## Sheets that contain hafnium and their effective electron mass and mean nearest-neighbour distance

We calculated the effective electron mass and mean nearest-neighbour distance of 11 sheets that contain hafnium with r2SCAN+D3(BJ). The runs were done in VASP. The table shows the results.

```
crystal               form  electron mass (mₑ)  mean nearest-neighbour distance (Å)
ZrHf2TiBr4N4  single layer                0.38                                 2.27
HfSe2             4 layers                0.38                                 2.66
Hf2Se3S           3 layers                0.39                                 2.60
ZrHf3Se3S5        2 layers                0.40                                 2.57
HfS2              2 layers                0.46                                 2.54
Hf2SnS6       single layer                0.47                                 2.52
ZrHfTiS6      single layer                0.58                                 2.47
Hf2TiS6           2 layers                0.59                                 2.47
Hf2Sn2Se5S3   single layer                0.65                                 2.61
HfPt2S6           2 layers                0.98                                 2.42
HfSn2SeS5         2 layers                1.05                                 2.56
```

The mean nearest-neighbour distance and the effective electron mass show no clear relation in this table.